Using GPAW at the PBEsol+D3(BJ) level, we calculated the band gaps of 8 crystals that contain tin. The values are listed below. Before these calculations, all structures were relaxed using r2SCAN. The mean atomic mass needs no calculation, since it follows from the formula alone.

| crystal | structure | band gap (eV) | mean atomic mass (u) |
|---|---|---|---|
| SnSiO4 | Pmma | 2.342 | 35.13 |
| SnSiO4 | F-43m | 2.921 | 35.13 |
| CuSn2O3 | Cmm2 | 0.000 | 58.16 |
| Ga4SnSe7 | Pc | 1.626 | 79.20 |
| Zn5SnTe6 | P3m1 | 0.303 | 100.93 |
| AgSn | P4mm | 0.000 | 113.29 |
| HgSnSe | Cmme | 0.000 | 132.76 |
| CuAu3Sn4 | C2/m | 0.000 | 141.16 |

The 3 crystals that contain oxygen have a mean band gap of 1.754 eV, compared with 0.386 eV for the others. If the crystals are compared in pairs, the one with the larger band gap usually has the lower mean atomic mass. Compare Zn5SnTe6 with CuSn2O3: Zn5SnTe6 has the larger band gap (0.303 eV against 0.000 eV) but the higher mean atomic mass (100.93 u against 58.16 u). With PBEsol+D3(BJ), calculated band gaps generally come out smaller than those measured.